## Density and minimum direct gap calculated for crystals of three elements

Using SIESTA 5.4.2, the density and minimum direct gap were calculated at the PW91 level for 12 crystals of three elements, and the values are summarised in the following table. The mean atomic mass is not a calculated quantity but follows directly from the chemical formula.

| crystal | structure | density (g/cm³) | mean atomic mass (u) | minimum direct gap (eV) |
|---|---|---|---|---|
| GeCO4 | Cc | 3.29 | 25 | 3.4 |
| MgSiAs2 | I-42d | 3.43 | 51 | 1.3 |
| Mg6ZnO7 | R-3m | 3.91 | 23 | 3.4 |
| MgZnO2 | C2 | 4.10 | 30 | 1.9 |
| KNbO3 | R3m | 4.51 | 36 | 3.0 |
| Ga4As3P | Cm | 4.76 | 67 | 0.4 |
| WMoO6 | P2_1 | 5.40 | 47 | 1.1 |
| VInO4 | Cmmm | 5.42 | 38 | 0.5 |
| LaOF | P4/nmm | 5.93 | 58 | 4.6 |
| LaYO3 | P3m1 | 5.99 | 55 | 4.4 |
| ScInN2 | P4/mmm | 6.27 | 47 | 0.5 |
| AlBiO3 | R-3c | 8.46 | 57 | 2.6 |

Values of the minimum direct gap range from 0.4 eV for Ga4As3P to 4.6 eV for LaOF. For the crystals in the table, the mean atomic mass and the minimum direct gap appear to be unrelated. Averaged over the 9 crystals that contain oxygen, the minimum direct gap is 2.8 eV. For the other crystals the mean is 0.7 eV. With mean atomic masses of 58 u and 57 u, LaOF and AlBiO3 are nearly matched, but the minimum direct gap of LaOF is 4.6 eV and that of AlBiO3 is 2.6 eV.